## Table of maximum atomic spin moment and gap between filled and empty levels, point defects in crystals that contain nitrogen

Calculations with r2SCAN+rVV10 in VASP 6.6.1 gave maximum atomic spin moment and gap between filled and empty levels for 10 point defects in crystals that contain nitrogen. The results are listed below.

\begin{tabular}{lrrrr}
\hline
crystal & crystal structure & defect & max. spin moment of an atom (μB) & gap between filled and empty levels (eV) \\
\hline
MnC2S2N2 & P-1 & S vacancy, cell of 27 atoms & 4.434 & 2.118 \\
NaLiSi2Ge2N6 & Cm & 16.7\% C & 0.394 & 1.107 \\
HgCN2 & P2\_1/c & Cu-doped, cell of 32 atoms & 0.557 & 0.665 \\
PdN2O6 & P2\_1/c & Ge-doped, cell of 36 atoms & 0.509 & 0.472 \\
ReNCl4 & I4 & O-doped, cell of 24 atoms & 0.726 & 0.128 \\
Ba2H3NO6 & P-62m & Y-doped, cell of 24 atoms & 0.319 & 0.040 \\
Al2GaBN4 & Pm & B vacancy, cell of 31 atoms & 0.276 & 0.020 \\
YSc2N3 & Pmmm & C-doped, cell of 24 atoms & 0.342 & 0.000 \\
BN & P-6m2 & N interstitial, cell of 37 atoms & 0.144 & 0.000 \\
ZnSiN2 & Pna2\_1 & 25\% Ga & 0.154 & 0.000 \\
\hline
\end{tabular}

- The S vacancy in MnC2S2N2 has the largest maximum atomic spin moment in the table, 4.434 μB. The smallest maximum atomic spin moment belongs to the N interstitial in BN, with 0.144 μB.
- A larger gap between filled and empty levels mostly goes with a larger maximum atomic spin moment.
- Compare NaLiSi2Ge2N6 with 16.7% C and O-doped ReNCl4. For NaLiSi2Ge2N6 with 16.7% C, the gap between filled and empty levels is 1.107 eV, for O-doped ReNCl4 it is 0.128 eV. So the gap between filled and empty levels of NaLiSi2Ge2N6 with 16.7% C is larger. But the maximum atomic spin moment of NaLiSi2Ge2N6 with 16.7% C, 0.394 μB, is smaller than that of O-doped ReNCl4, 0.726 μB.